# Results for films with (10-11) faces: surface energy and mean nearest-neighbour distance

The table below collects the surface energy and mean nearest-neighbour distance of 10 films with (10-11) faces, all of which were calculated with PET-OMat-S in UPET.

<table>
<tr><th>crystal</th><th>crystal structure</th><th>film</th><th>surface energy (J/m²)</th><th>mean nearest-neighbour distance (Å)</th></tr>
<tr><td>Cu(10-11)</td><td>hcp</td><td>5.9 Å</td><td>1.53</td><td>2.5196</td></tr>
<tr><td>Cu3Pd2(10-11)</td><td>R-3m</td><td>4.7 Å</td><td>1.58</td><td>2.4572</td></tr>
<tr><td>BaMg2Sb2(10-11)</td><td>P-3m1</td><td>11.2 Å</td><td>0.57</td><td>2.9471</td></tr>
<tr><td>PdIr(10-11)</td><td>R-3m</td><td>4.8 Å</td><td>1.85</td><td>2.6497</td></tr>
<tr><td>NaIn2(10-11)</td><td>P6/mmm</td><td>8.3 Å</td><td>0.29</td><td>3.1374</td></tr>
<tr><td>Bi(10-11)</td><td>R-3m</td><td>7.5 Å</td><td>0.25</td><td>3.1129</td></tr>
<tr><td>SiC2(10-11)</td><td>P-3m1</td><td>11.9 Å</td><td>2.16</td><td>1.6242</td></tr>
<tr><td>Pt3Te4(10-11)</td><td>R-3m</td><td>10.4 Å</td><td>0.64</td><td>2.6253</td></tr>
<tr><td>TiCo6Ge6(10-11)</td><td>P6/mmm</td><td>11.4 Å</td><td>1.47</td><td>2.4108</td></tr>
<tr><td>Sn4P3(10-11)</td><td>R-3m</td><td>6.9 Å</td><td>0.48</td><td>2.6579</td></tr>
</table>

Looking across the table, the mean nearest-neighbour distance is mostly smaller where the surface energy is higher, even if this does not hold for every pair of crystals. An exception can be seen in PdIr(10-11) compared with TiCo6Ge6(10-11), since PdIr(10-11) has a higher surface energy (1.85 J/m² as opposed to 1.47 J/m²) but a larger mean nearest-neighbour distance (2.6497 Å as opposed to 2.4108 Å).